Table of Poisson's ratio, estimated Vickers hardness, minimum direct gap and maximum zone-centre phonon frequency without LO shift for crystals that contain phosphorus

For 9 crystals that contain phosphorus, we calculated the Poisson's ratio, estimated Vickers hardness, minimum direct gap and maximum zone-centre phonon frequency without LO shift with PBE, using VASP 6.6.1. The results are collected in the table.

\begin{tabular}{lrrrrr}
\hline
crystal & structure & Poisson's ratio & estimated Vickers hardness (GPa) & minimum direct gap (eV) & max. phonon at Γ, no LO shift (cm⁻¹) \\
\hline
Al2GaInP4 & P-4m2 & 0.2596 & 6 & 1.65 & 442.7 \\
Al4As3P & P-43m & 0.2551 & 6 & 1.38 & 384.8 \\
Al2Ga4As3P3 & P3m1 & 0.2422 & 7 & 0.81 & 427.4 \\
In6AsP5 & C222 & 0.2760 & 5 & 0.26 & 314.3 \\
In5AsP4 & I-4m2 & 0.2765 & 5 & 0.21 & 313.2 \\
Al3Ga3AsP5 & Pmm2 & 0.2440 & 7 & 1.53 & 440.4 \\
Al2B3PN4 & Imm2 & 0.1976 & 26 & 1.05 & 994.9 \\
Ga2InP3 & P3m1 & 0.2466 & 6 & 0.78 & 356.3 \\
Al4As3P & Pmm2 & 0.2548 & 6 & 1.45 & 403.4 \\
\hline
\end{tabular}

With 0.2765, the Poisson's ratio of In5AsP4 is the highest in this table. The Poisson's ratio of Al2B3PN4, 0.1976, is the lowest. If you compare the Poisson's ratio and the estimated Vickers hardness column, you will see that a higher Poisson's ratio mostly goes with a lower estimated Vickers hardness.